### Surface energy and mean nearest-neighbour distance of films that contain bismuth

The table lists surface energy and mean nearest-neighbour distance for 15 films that contain bismuth. All values were calculated with SevenNet-l3i5 in SevenNet.

```
crystal           crystal structure    film  surface energy (J/m²)  mean nearest-neighbour distance (Å)
GaInBi2(001)               P4_2/nmc   9.9 Å                    0.1                                2.980
NaBiTe2(11-20)                 R-3m   4.5 Å                    0.2                                2.939
Na3Bi(0001)                P6_3/mmc  19.3 Å                    0.2                                3.184
Bi4Te3(11-20)                  R-3m   4.4 Å                    0.2                                3.019
In5BiSb4(11-20)                 R3m   9.3 Å                    0.3                                2.873
CuBi2(101)                   I4/mcm   6.6 Å                    0.3                                2.746
Bi4PClO4(010)                  C2/m   3.9 Å                    0.3                                2.275
Li5Bi(10-10)                    R32   7.6 Å                    0.3                                2.837
InNi2Bi(100)                 Pmn2_1   4.1 Å                    0.4                                2.554
LiPd2Bi(110)                Heusler   6.8 Å                    0.5                                2.629
Sc2BiN3(010)                   Immm   7.2 Å                    0.5                                2.259
Ba2Bi2Se3O2(010)               C2/m   6.2 Å                    0.6                                2.432
GaNi2Bi(010)                 Pmc2_1  18.0 Å                    0.6                                2.470
RhBi(10-10)               NiAs type   7.2 Å                    0.7                                2.749
TiCoBi(110)            half-Heusler  10.5 Å                    1.3                                2.530
```

Na3Bi(0001) has the largest mean nearest-neighbour distance in the table, at 3.184 Å. Sc2BiN3(010) has the smallest, at 2.259 Å. The mean nearest-neighbour distance and the surface energy tend to move in opposite directions in this table.

RhBi(10-10) and Bi4PClO4(010) go against this tendency. RhBi(10-10) has the larger mean nearest-neighbour distance of the two (2.749 Å against 2.275 Å). Yet its surface energy is higher: 0.7 J/m² against 0.3 J/m². TiCoBi(110) and Sc2BiN3(010) also break the trend. The mean nearest-neighbour distance is larger for TiCoBi(110): 2.530 Å against 2.259 Å. The surface energy of TiCoBi(110) is nevertheless higher than that of Sc2BiN3(010), at 1.3 J/m² against 0.5 J/m². InNi2Bi(100) and TiCoBi(110) have nearly the same mean nearest-neighbour distance, 2.554 Å and 2.530 Å. Their surface energies differ clearly: 0.4 J/m² against 1.3 J/m².